Each of the 9 crystals of three elements below appears with its elastic constant C13, mean nearest-neighbour distance and bulk modulus, computed with PBE in GPAW 26.7.0.

```json
[
  {"crystal": "RbAsF6 (R-3)", "C13 (GPa)": 3.89, "mean nearest-neighbour distance (Å)": 1.93, "bulk modulus (GPa)": 9.49},
  {"crystal": "HgCdTe2 (P3m1)", "C13 (GPa)": 20.55, "mean nearest-neighbour distance (Å)": 2.87, "bulk modulus (GPa)": 33.58},
  {"crystal": "Li3GaIn (R3m)", "C13 (GPa)": 7.69, "mean nearest-neighbour distance (Å)": 2.76, "bulk modulus (GPa)": 34.56},
  {"crystal": "ZnCd2Te3 (P3m1)", "C13 (GPa)": 23.98, "mean nearest-neighbour distance (Å)": 2.76, "bulk modulus (GPa)": 37.81},
  {"crystal": "LiGaS2 (P3m1)", "C13 (GPa)": 17.81, "mean nearest-neighbour distance (Å)": 2.32, "bulk modulus (GPa)": 38.05},
  {"crystal": "GaAlSb2 (R3m)", "C13 (GPa)": 23.34, "mean nearest-neighbour distance (Å)": 2.69, "bulk modulus (GPa)": 47.93},
  {"crystal": "In2BP3 (I-4m2)", "C13 (GPa)": 58.40, "mean nearest-neighbour distance (Å)": 2.33, "bulk modulus (GPa)": 78.90},
  {"crystal": "TaNbGe2 (P4/mmm)", "C13 (GPa)": 45.16, "mean nearest-neighbour distance (Å)": 2.63, "bulk modulus (GPa)": 147.84},
  {"crystal": "TaNbW2 (P4/mmm)", "C13 (GPa)": 176.60, "mean nearest-neighbour distance (Å)": 2.81, "bulk modulus (GPa)": 239.27}
]
```

Of all entries, TaNbW2 has the highest elastic constant C13 (176.60 GPa) and RbAsF6 the lowest (3.89 GPa). In general, a higher bulk modulus goes with a higher elastic constant C13 in this table, though not in every case. Compared with HgCdTe2, Li3GaIn has the higher bulk modulus (34.56 GPa against 33.58 GPa), but its elastic constant C13, 7.69 GPa, is lower than the 20.55 GPa of HgCdTe2.